Crystals that contain sulfur: elastic constant C44, mean nearest-neighbour distance and elastic constant C11

For 9 crystals that contain sulfur, the elastic constant C44, mean nearest-neighbour distance and elastic constant C11 were calculated with SevenNet-0, using SevenNet. The results are given in the following table.

| crystal | C44 (GPa) | mean nearest-neighbour distance (Å) | C11 (GPa) |
|---|---|---|---|
| NaH6SO6F (R3) | 15.16 | 1.1730 | 67.91 |
| Mg3Cd3Se2S4 (P3m1) | 7.30 | 2.5322 | 68.86 |
| Pb3Se2S (P-3m1) | 32.65 | 3.0628 | 70.07 |
| Mg3TeS2 (P3m1) | 14.40 | 2.5222 | 70.42 |
| Mg2ZnCd3Se2S4 (P3m1) | 11.62 | 2.5038 | 73.28 |
| ZnS (zinc blende) | 42.62 | 2.3604 | 98.60 |
| Zn2SeS (R3m) | 22.68 | 2.3923 | 104.45 |
| K2TaVS6 (P4/mmm) | 24.84 | 2.5611 | 125.95 |
| NiS (rock salt) | 11.70 | 2.3699 | 204.47 |

Among these crystals, NaH6SO6F had the smallest mean nearest-neighbour distance (1.1730 Å) and Pb3Se2S the largest (3.0628 Å). No clear relation between the mean nearest-neighbour distance and the elastic constant C11 was evident in this table. The mean nearest-neighbour distance was almost equal for Zn2SeS (2.3923 Å) and NiS (2.3699 Å), whereas the elastic constant C11 was 104.45 GPa for the former and 204.47 GPa for the latter.